The table below lists the density of states near the Fermi level and Fermi velocity of 14 crystals of space group F-43m, which I calculated with LDA in FLEUR MaX-R8.1. Structure relaxation was done earlier, with PBE.

| crystal | DOS within 0.2 eV of the Fermi level (states/eV per atom) | mean Fermi velocity (×10⁵ m/s) |
|---|---|---|
| Ni2AgSn | 0.63 | 5.642 |
| Mn2CoSi | 0.82 | 1.335 |
| Ni2CuSn | 0.58 | 5.980 |
| Co2AgSn | 1.55 | 2.005 |
| InAuPtSn | 0.51 | 8.567 |
| AlNiCuPt | 0.50 | 6.405 |
| AlFeNiRu | 0.95 | 2.177 |
| TaNiWMo | 1.15 | 2.751 |
| CuAuPtSn | 0.44 | 8.127 |
| AlNiCuAu | 0.43 | 7.951 |
| NbNiWMo | 1.24 | 2.586 |
| AlNiCuAg | 0.44 | 7.933 |
| AlNiWMo | 0.85 | 3.053 |
| CoAuPtSn | 1.52 | 2.301 |

- On the whole, the density of states near the Fermi level is lower where the Fermi velocity is higher.
- An exception is NbNiWMo: its Fermi velocity is higher than that of Mn2CoSi (2.586 ×10⁵ m/s against 1.335 ×10⁵ m/s), yet its density of states near the Fermi level is higher (1.24 states/eV per atom against 0.82 states/eV per atom).
- The density of states near the Fermi level ranges from 0.43 states/eV per atom for AlNiCuAu to 1.55 states/eV per atom for Co2AgSn.